The following table collects calculated mean nearest-neighbour distance and surface energy for 7 films with (001) faces. We obtain them with PET-OMAD-S in UPET 0.3.1.

```
crystal       crystal structure    film  mean nearest-neighbour distance (Å)  surface energy (J/m²)
Ti4NbN5(001)               Immm  15.0 Å                               2.0510                   2.90
Ta2NbC3(001)             I4/mmm   6.7 Å                               2.1604                   1.63
Zr2HfN3(001)               Immm  19.3 Å                               2.2177                   2.69
TiSi(001)                  Pnma   5.0 Å                               2.4508                   2.44
ZrSi2(001)                 Cmcm   9.2 Å                               2.5236                   1.72
Ag(001)                     fcc   6.1 Å                               2.8367                   1.17
PbBi(001)             rock salt  12.8 Å                               3.1143                   0.23
```

In most cases, a crystal with a larger mean nearest-neighbour distance shows a lower surface energy. Compare TiSi(001) with Ta2NbC3(001): the mean nearest-neighbour distance is 2.4508 Å for TiSi(001) and 2.1604 Å for Ta2NbC3(001), while the surface energy is 2.44 J/m² and 1.63 J/m². So the crystal with the larger mean nearest-neighbour distance here has the higher surface energy.